Density of states near the Fermi level and Fermi velocity of crystals that contain copper

LDA calculations in FLEUR give the density of states near the Fermi level and Fermi velocity of the 17 crystals that contain copper listed here. Relaxation of the structures was done separately, with PBEsol.

```
crystal,structure,DOS within 0.2 eV of the Fermi level (states/eV per atom),mean Fermi velocity (×10⁵ m/s)
ZrAlCuAg,P4mm,0.633,4.397
NiCu2Pt,F-43m,1.017,2.086
CuAuO2,R-3m,0.479,3.339
CoCu,CsCl type,0.853,3.173
CuO,P4_2/mmc,0.561,2.955
Ni3Cu,Cmmm,1.432,2.145
CuAgIrRu,P4mm,0.613,4.364
CuSbTe2,P3m1,0.448,4.126
TaAlCuAg,P4mm,0.295,6.449
AlCuPt,half-Heusler,0.407,8.927
Cu2Pt,Immm,0.417,6.386
NiCu2Ag,R3m,0.538,5.409
YCu,CsCl type,0.585,5.827
Ti2NiCu,P4/mmm,1.405,2.338
TiAlCuRh,P4mm,0.762,3.189
Al2Cu,antifluorite,0.282,11.442
In2CoCu,P4/mmm,0.505,4.948
```

Fermi velocity and density of states near the Fermi level tend to move in opposite directions, a higher Fermi velocity mostly paired with a lower density of states near the Fermi level. Compare YCu with CuSbTe2: Fermi velocity 5.827 ×10⁵ m/s against 4.126 ×10⁵ m/s, density of states near the Fermi level 0.585 states/eV per atom against 0.448 states/eV per atom. The Fermi velocity of YCu is higher, and still its density of states near the Fermi level is higher.

The 4 crystals that contain nickel have a mean density of states near the Fermi level of 1.098 states/eV per atom, the others one of 0.526 states/eV per atom. Of all entries, Ni3Cu has the highest density of states near the Fermi level (1.432 states/eV per atom) and Al2Cu the lowest (0.282 states/eV per atom).